## Calculated maximum atomic spin moment and gap between filled and empty levels for a set of point defects in crystals that contain magnesium

Gathered in the table are 11 point defects in crystals that contain magnesium, together with their maximum atomic spin moment and gap between filled and empty levels as calculated with SIESTA using vdW-DF-C09. The geometries entering these calculations stem from an earlier relaxation with PBEsol.

```
crystal    crystal structure                                      defect  max. spin moment of an atom (μB)  gap between filled and empty levels (eV)
Mg2SiO4               spinel                                    12.5% Ga                             0.095                                       0.0
Mg2TiSiO6                 R3                  In-doped, cell of 40 atoms                             0.119                                       0.0
Mg2OsH6                Fm-3m                  Na-doped, cell of 36 atoms                             0.211                                       0.0
MgZnCd2O4                 Pm  Cd vacancy (site 2 of 2), cell of 31 atoms                             0.281                                       0.0
Mg4SiGeO8                I-4                Mg vacancy, cell of 27 atoms                             0.340                                       0.0
Mg3CdO4                 Amm2                  Ag-doped, cell of 32 atoms                             0.355                                       0.1
MgZn3O4                   Pm                                     12.5% N                             0.515                                       0.0
MgCdSeS                  R3m                   P-doped, cell of 28 atoms                             0.516                                       0.1
MgTiB2O6                 R-3                 B vacancy, cell of 39 atoms                             0.563                                       0.0
Mg4Se3S                   Pm                  As-doped, cell of 32 atoms                             0.598                                       0.4
Mg2VBr6                P-31m                  Zn-doped, cell of 27 atoms                             2.826                                       0.8
```

In most of these crystals a larger maximum atomic spin moment is matched by a larger gap between filled and empty levels, although this holds as a tendency rather than a rule. A counterexample is provided by the B vacancy in MgTiB2O6, whose maximum atomic spin moment is larger than that of Ag-doped Mg3CdO4 (0.563 μB against 0.355 μB) while its gap between filled and empty levels is smaller (0.0 eV against 0.1 eV).

Of the crystals in the table, Zn-doped Mg2VBr6 has the largest maximum atomic spin moment, at 2.826 μB, while Mg2SiO4 with 12.5% Ga has the smallest, at 0.095 μB. Averaged over the 7 crystals that contain oxygen, the maximum atomic spin moment is 0.324 μB, while the other crystals average 1.038 μB.